# Computed longitudinal speed of sound, Debye temperature, mean nearest-neighbour distance and estimated Vickers hardness for crystals of space group Cm

Below are 6 crystals of space group Cm with their longitudinal speed of sound, Debye temperature, mean nearest-neighbour distance and estimated Vickers hardness. All values were calculated with MACE-MPA-0 using MACE.

| crystal | longitudinal speed of sound (km/s) | elastic Debye temperature (K) | mean nearest-neighbour distance (Å) | estimated Vickers hardness (GPa) |
|---|---|---|---|---|
| In3SbAsP | 3.9 | 209.7 | 2.6417 | 3 |
| AlGa2In2Sb5 | 3.8 | 214.8 | 2.7152 | 3 |
| AlGa2InSbAs3 | 4.3 | 259.3 | 2.5259 | 4 |
| Al3In2As3P2 | 5.4 | 321.8 | 2.4430 | 5 |
| Al3GaInAs3P2 | 5.6 | 347.8 | 2.4228 | 5 |
| Al5As4P | 6.3 | 386.4 | 2.4383 | 6 |

- There is a general tendency here: the mean nearest-neighbour distance is mostly smaller where the longitudinal speed of sound is higher.
- Not every pair fits. The longitudinal speed of sound of Al5As4P is higher than that of Al3GaInAs3P2 (6.3 km/s against 5.6 km/s), and still the mean nearest-neighbour distance of Al5As4P is larger (2.4383 Å against 2.4228 Å).
- Among these, AlGa2In2Sb5 has the largest mean nearest-neighbour distance (2.7152 Å) and Al3GaInAs3P2 has the smallest mean nearest-neighbour distance (2.4228 Å).

Calculations like these don't show whether all of these crystals can actually be made, and some of them exist only on paper.